The following table covers 11 films that contain nickel. Their net spin moment per atom and density of states near the Fermi level are not measured values but results of PBE calculations that I carried out with FLEUR MaX-R8.1. The structures used here had previously been relaxed with LDA.

```
crystal           crystal structure                     film  net moment per atom (μB)  DOS within 0.2 eV of the Fermi level (states/eV per atom)
Fe4Ni3Ru2(10-10)                  –  10 Å, Ru at the surface                     1.254                                                       1.41
NiPd(0001)                        –   8 Å, Pd at the surface                     0.427                                                       1.28
FeCoNi(100)                       –  12 Å, Co at the surface                     1.451                                                       1.20
Fe2Ni(10-10)                      –  10 Å, Fe at the surface                     1.847                                                       1.15
NiCu(0001)                        –   8 Å, Cu at the surface                     0.215                                                       1.15
FeNi(0001)                        –   8 Å, Fe at the surface                     1.491                                                       1.10
FeNi2Pt(110)                   Pmmm                    8.3 Å                     1.125                                                       1.07
Fe2CoNi2Pt(100)                   –  12 Å, Pt at the surface                     1.282                                                       1.06
Al2Fe4Ni3(10-10)                  –  10 Å, Al at the surface                     1.075                                                       0.96
Fe2CoNi(110)                 P4/mmm                    8.1 Å                     1.966                                                       0.80
MnAl2Ni(110)                 P4/mmm                    7.8 Å                     0.628                                                       0.53
```

Of the crystals in the table, Fe4Ni3Ru2(10-10) has the highest density of states near the Fermi level (1.41 states/eV per atom) and MnAl2Ni(110) the lowest (0.53 states/eV per atom). I find no clear connection between the net spin moment per atom and the density of states near the Fermi level of these crystals.